## A comparison of density of states near the Fermi level and work function across films with (001) faces

The table below lists the density of states near the Fermi level and work function of 17 films with (001) faces, all calculated with r2SCAN in VASP 6.6.1. Prior to the calculations reported here, each structure was relaxed with PBE.

```
crystal	crystal structure	film	DOS within 0.2 eV of the Fermi level (states/eV per atom)	work function (eV)
CuF2(001)	P2_1/c	9.4 Å	0.73	7.534
Pt(001)	fcc	4.0 Å	1.86	5.827
PtW(001)	Pmma	15.0 Å	0.72	5.206
W2MoSi6(001)	Immm	4.8 Å	0.87	5.082
NiAsSe(001)	P2_13	11.8 Å	0.47	4.989
PtSb2(001)	Pa-3	9.8 Å	0.30	4.782
NiPd2RuGe2(001)	P-4m2	6.5 Å	1.06	4.681
In2Au5(001)	–	12 Å, In at the surface	0.42	4.446
AuSn4(001)	Ccce	13.1 Å	0.48	4.366
TaAl12(001)	Im-3	3.8 Å	0.66	4.306
HfTa2C3(001)	–	10 Å, Ta at the surface	0.34	4.303
TiWO4(001)	P2_1/c	7.5 Å	0.40	4.238
ZrNi(001)	Cmcm	8.1 Å	0.88	3.917
Hf2Cu(001)	I4/mmm	11.2 Å	1.72	3.839
TiCoSi(001)	Pnma	13.8 Å	0.96	3.723
Nb(001)	bcc	16.5 Å	1.29	3.514
ZrHfN2(001)	I4_1/amd	6.8 Å	0.35	2.115
```

Looking at the density of states near the Fermi level, the two ends of the range are Pt(001) at 1.86 states/eV per atom and PtSb2(001) at 0.30 states/eV per atom. For these crystals, the density of states near the Fermi level and the work function seem to vary independently of each other. Although the density of states near the Fermi level of CuF2(001) (0.73 states/eV per atom) is very close to that of PtW(001) (0.72 states/eV per atom), the work function is quite different: 7.534 eV against 5.206 eV.